For this exercise I calculated the density and volume per atom of 8 crystals that contain cadmium with Stillinger-Weber, running LAMMPS 22 Jul 2025, and collected the results in the table below. Only the mean atomic mass is not a calculated result here. The formula determines it.

```
crystal	structure	density (g/cm³)	mean atomic mass (u)	volume per atom (Å³)
Zn3CdTeS3	R3m	4.741	66.54	23.3
Zn2Cd3Se2S3	R3m	4.992	72.21	24.0
ZnCd7S8	P3m1	4.772	69.30	24.1
Zn4Cd2Te2SeS3	Cm	5.145	76.39	24.7
Cd5Hg2TeS6	R3m	5.839	91.66	26.1
Cd4TeS3	P-43m	5.184	84.18	27.0
HgCdSe2	Pmn2_1	7.004	117.74	27.9
Cd2Hg3Te2Se3	R3m	7.241	131.87	30.2
```

Without a single exception, the ranking by mean atomic mass repeats the ranking by density. The density ranges from 4.741 g/cm³ for Zn3CdTeS3 up to 7.241 g/cm³ for Cd2Hg3Te2Se3. The 3 crystals that contain mercury have a mean density of 6.695 g/cm³. For the others the mean is 4.967 g/cm³.